The table lists the formation energy and maximum atomic spin moment of 11 crystals that contain indium, all calculated with PBE in VASP.

| crystal | structure | formation energy (eV/atom) | max. spin moment of an atom (μB) |
|---|---|---|---|
| In2NiIr5C2 | P4/mbm | 0.450 | 0.0 |
| Mn4InCd9 | Cmcm | 0.210 | 3.5 |
| In12Fe5Co2 | P-1 | 0.161 | 2.4 |
| Mg3Mn2In | Fd-3m | 0.133 | 3.5 |
| In2Fe3 | R-3m | 0.123 | 2.2 |
| AlInCo4Ru2 | R-3m | 0.039 | 1.5 |
| Ca3InNi3 | Pnma | -0.212 | 0.0 |
| Zr4In5Co2 | P2/m | -0.362 | 0.0 |
| In2FeS4 | spinel | -0.448 | 3.3 |
| CrInH2O4 | Pm | -1.480 | 2.8 |
| GdGa2InO6 | Cm | -2.077 | 6.8 |

Sorting by maximum atomic spin moment leaves the formation energy without a recognisable pattern. In2NiIr5C2 has the highest formation energy in the table, 0.450 eV/atom, and GdGa2InO6 has the lowest, at -2.077 eV/atom.